Band gaps across crystals of space group R3m

We calculate the band gaps of 12 crystals of space group R3m with PBE in GPAW 26.7.0 and collect the values in the table below. The calculations start from structures already relaxed with PBEsol. The mean atomic mass does not come from the calculations. It follows from the formula. As is usual for PBE, the calculated band gaps are likely smaller than the measured ones.

```
crystal      band gap (eV)  mean atomic mass (u)
TaCu3Se3S             1.61                  80.1
GaInSbN               0.00                  80.1
MgGa2O4               2.69                  32.5
BaSrNF                1.56                  64.5
Cs2TiBr3Cl3           1.67                  73.3
Sn4Te3SeS4            0.00                  88.7
ZnAlGaO4              1.97                  32.3
Hf4Te3SeS4            0.00                 108.7
KNbO3                 2.18                  36.0
GaInSb2               0.00                 107.0
Cs2TeI3Br3            1.61                 112.6
NaBiSeS               1.30                  85.8
```

Averaged over the 3 crystals that contain oxygen, the band gap is 2.28 eV. The remaining crystals average 0.86 eV. In most pairs of crystals, the one with the larger band gap has the lower mean atomic mass. Cs2TeI3Br3 breaks the pattern relative to GaInSbN. Its band gap is larger (1.61 eV against 0.00 eV), and still its mean atomic mass is higher (112.6 u against 80.1 u).